# The defect formation energy, density of states near the Fermi level and maximum shift of a host atom of boron interstitials in crystals that contain nitrogen

The following data cover 11 boron interstitials in crystals that contain nitrogen. Their defect formation energy, density of states near the Fermi level and maximum shift of a host atom were calculated with PBEsol, using the unnamed code.

| crystal | crystal structure | defect | defect formation energy (eV) | DOS within 0.4 eV of the Fermi level (states/eV per atom) | max. shift of a host atom (Å) |
|---|---|---|---|---|---|
| TaN | WC type | B interstitial, −2.4% biaxial strain in the (0001) plane, cell of 37 atoms | 6.08 | 0.20 | 0.1 |
| ZrTi2N3 | P-3m1 | B interstitial, cell of 25 atoms | 4.46 | 0.37 | 0.4 |
| ZrHfCN | P4/mmm | B interstitial, cell of 33 atoms | 4.20 | 0.25 | 0.4 |
| Hf2Ta3NbN6 | P-6m2 | B interstitial, cell of 49 atoms | 3.75 | 0.28 | 1.5 |
| Hf5C2N3 | R-3m | B interstitial, cell of 31 atoms | 3.36 | 0.24 | 0.5 |
| ZrN | I4/mmm | B interstitial, +1.6% biaxial strain in the (001) plane, cell of 33 atoms | 3.35 | 0.30 | 1.5 |
| W3Mo2N5 | Cm | B interstitial, cell of 31 atoms | 2.95 | 0.40 | 0.8 |
| W2MoN3 | P-6m2 | B interstitial, +2% biaxial strain in the (0001) plane, cell of 25 atoms | 1.30 | 0.39 | 1.6 |
| AlTlNi6N2 | P4/mmm | B interstitial, cell of 41 atoms | 1.22 | 0.48 | 1.3 |
| Ti6NO2 | P-31m | B interstitial, cell of 28 atoms | -0.42 | 0.56 | 0.1 |
| Ti6NO | P-31c | B interstitial, cell of 65 atoms | -0.70 | 0.73 | 0.0 |

The highest density of states near the Fermi level in the table belongs to the B interstitial in Ti6NO, at 0.73 states/eV per atom, and the lowest to the B interstitial in TaN, at 0.20 states/eV per atom. The defect formation energies and densities of states near the Fermi level broadly run in opposite directions: crystals with a higher defect formation energy mostly show a lower density of states near the Fermi level.

Compare the B interstitial in ZrTi2N3 with the B interstitial in Hf5C2N3: the defect formation energy is 4.46 eV for the B interstitial in ZrTi2N3 and 3.36 eV for the B interstitial in Hf5C2N3, so higher for the B interstitial in ZrTi2N3, whereas the density of states near the Fermi level of the B interstitial in ZrTi2N3, 0.37 states/eV per atom, is higher than that of the B interstitial in Hf5C2N3, 0.24 states/eV per atom. Averaged over the 3 crystals that contain titanium, the density of states near the Fermi level is 0.55 states/eV per atom. For the others the mean is 0.32 states/eV per atom. All defects are taken to be neutral, with energies referred to exchange of atoms with the pure elements.